Minimum direct gap and mean nearest-neighbour distance in a set of crystals that contain hafnium

For 9 crystals that contain hafnium the calculated minimum direct gap and mean nearest-neighbour distance are given below. The calculations used r2SCAN and were run in GPAW.

```
crystal	structure	minimum direct gap (eV)	mean nearest-neighbour distance (Å)
Sr2HfSnO6	Fm-3m	4.89	2.21
NaLaHf2O6	P4/mmm	4.31	2.20
SrHf2SnO6	Amm2	3.81	2.11
ZrHfPb2O6	R3m	3.53	2.11
HfTiPb2O6	R3m	3.13	2.06
Ba2HfTiO6	Fm-3m	2.85	2.18
Cs2HfI6	Fm-3m	2.52	3.15
KScHf2O6	P4/mmm	2.46	2.17
HfPdSi	half-Heusler	1.75	2.62
```

Across these crystals, the mean nearest-neighbour distance does not follow the minimum direct gap in any obvious way. The largest mean nearest-neighbour distance in the table belongs to Cs2HfI6 (3.15 Å), the smallest to HfTiPb2O6 (2.06 Å).